### Computed minimum direct gaps for crystals of three elements

The following table gives the minimum direct gaps of 8 crystals of three elements, as calculated with GLLB-SC in GPAW 26.7.0. Before these calculations, the structures were relaxed with PBEsol. Unlike the other columns, the mean atomic mass was derived from the formula of each crystal rather than calculated.

```
crystal     structure  minimum direct gap (eV)  mean atomic mass (u)
Mg2SiO4        spinel                     8.74                    20
TiSnO4           P6_3                     6.87                    38
ZrNF     half-Heusler                     6.26                    41
CaHgO2           R-3m                     5.00                    68
Y3InN4           Cmmm                     2.57                    55
Sc2GaN3        I4/mmm                     1.96                    34
HfPdSn   half-Heusler                     1.37                   135
AlB2Sb3         I-4m2                     0.38                    69
```

On the whole, the mean atomic mass decreased as the minimum direct gap increased, so that crystals with a larger minimum direct gap mostly had a lower mean atomic mass. A comparison of ZrNF and Sc2GaN3 gave a contrary result: ZrNF had a larger minimum direct gap (6.26 eV, against 1.96 eV for Sc2GaN3), but its mean atomic mass was higher (41 u, against 34 u).

A mean minimum direct gap of 6.87 eV was found for the 3 crystals that contain oxygen, and one of 2.51 eV for the rest. The largest minimum direct gap in the table was found for Mg2SiO4 (8.74 eV), the smallest for AlB2Sb3 (0.38 eV).